Listed are 15 crystals that contain calcium with their band gap and effective electron mass, as calculated by PBE in CP2K 2026.2. All calculations were performed on structures relaxed with PBEsol.

```json
[
  {"crystal": "Ca2TaBiO6 (Pmm2)", "band gap (eV)": 1.50, "electron mass (mₑ)": 2.271},
  {"crystal": "SrCaMg2O8 (P-1)", "band gap (eV)": 3.07, "electron mass (mₑ)": 1.721},
  {"crystal": "BaCaTi2O6 (I-42m)", "band gap (eV)": 2.01, "electron mass (mₑ)": 1.100},
  {"crystal": "Ca3Nb4Pb3S16 (C2/m)", "band gap (eV)": 1.37, "electron mass (mₑ)": 0.814},
  {"crystal": "CaSnPbCl6 (P312)", "band gap (eV)": 2.96, "electron mass (mₑ)": 0.615},
  {"crystal": "CaAlTlN2 (Cm)", "band gap (eV)": 1.42, "electron mass (mₑ)": 0.606},
  {"crystal": "BaCaZr2O6 (Pm)", "band gap (eV)": 3.12, "electron mass (mₑ)": 0.564},
  {"crystal": "Ba2Ca3As2O2 (I4/mmm)", "band gap (eV)": 1.15, "electron mass (mₑ)": 0.509},
  {"crystal": "CaTe (rock salt)", "band gap (eV)": 1.40, "electron mass (mₑ)": 0.333},
  {"crystal": "SrCaZrSnO6 (P4mm)", "band gap (eV)": 2.62, "electron mass (mₑ)": 0.315},
  {"crystal": "CaLi4N2 (I4_1/amd)", "band gap (eV)": 1.41, "electron mass (mₑ)": 0.308},
  {"crystal": "CaAlPbBiO6 (F-43m)", "band gap (eV)": 0.36, "electron mass (mₑ)": 0.201},
  {"crystal": "BaCaSn2O6 (P4/mmm)", "band gap (eV)": 1.01, "electron mass (mₑ)": 0.172},
  {"crystal": "CaZnCd2O4 (P3m1)", "band gap (eV)": 0.50, "electron mass (mₑ)": 0.150},
  {"crystal": "Ca3GeSe4 (Pm-3m)", "band gap (eV)": 0.76, "electron mass (mₑ)": 0.123}
]
```

The effective electron mass is largest for Ca2TaBiO6, with 2.271 mₑ, and smallest for Ca3GeSe4, with 0.123 mₑ. The effective electron mass and the band gap tend to rise together, with a larger effective electron mass usually accompanied by a larger band gap. The tendency does not hold for Ca3Nb4Pb3S16 compared with SrCaZrSnO6. With effective electron mass values of 0.814 mₑ and 0.315 mₑ, their band gaps are 1.37 eV and 2.62 eV, so the band gap of Ca3Nb4Pb3S16 is smaller. Likewise, the tendency is not followed by Ca2TaBiO6 and BaCaZr2O6. A larger effective electron mass is found for Ca2TaBiO6 than for BaCaZr2O6 (2.271 mₑ and 0.564 mₑ, respectively), while the band gap of Ca2TaBiO6, at 1.50 eV, is smaller than that of BaCaZr2O6, at 3.12 eV. A similar effective electron mass does not imply a similar band gap: CaSnPbCl6 and CaAlTlN2, with 0.615 mₑ and 0.606 mₑ, have a band gap of 2.96 eV and 1.42 eV, respectively.